## Elastic constant C12, volume per atom and formation energy across crystals of space group F-43m

Below are elastic constant C12, volume per atom and formation energy of 11 crystals of space group F-43m. None of the values is measured. They were computed in UPET 0.3.1 with PET-MAD-S 1.6. The formula determines the mean atomic mass. No calculation was involved.

```
crystal	C12 (GPa)	volume per atom (Å³)	mean atomic mass (u)	formation energy (eV/atom)
CsNaGeBr6	8	35.7	78.66	-1.214
BaLaCd4	23	27.4	120.98	-0.332
SrLaCd4	28	26.3	112.69	-0.358
KAgSnF6	28	18.5	42.19	-2.492
CaLaCd4	31	25.3	104.77	-0.381
LiIn2Cd	47	22.3	87.25	-0.126
NaIn5S8	57	23.5	60.97	-0.873
MgAgAuSn	77	19.2	111.96	-0.159
Sc2AlAg	86	19.2	56.19	-0.093
Cu2AgPb	95	16.9	110.54	0.308
Cu4PdSn	104	13.6	79.89	-0.056
```

The highest elastic constant C12 belongs to Cu4PdSn, at 104 GPa. The lowest belongs to CsNaGeBr6, at 8 GPa. The elastic constant C12 and the volume per atom tend to move in opposite directions. Crystals with a higher elastic constant C12 mostly have a smaller volume per atom. The trend fails for NaIn5S8 and KAgSnF6. By elastic constant C12, NaIn5S8 is ahead: 57 GPa against 28 GPa. By volume per atom, the result is larger for NaIn5S8: 23.5 Å³ against 18.5 Å³. One element steps down its group in the series CaLaCd4 31 GPa, SrLaCd4 28 GPa, BaLaCd4 23 GPa. Each step lowers the elastic constant C12.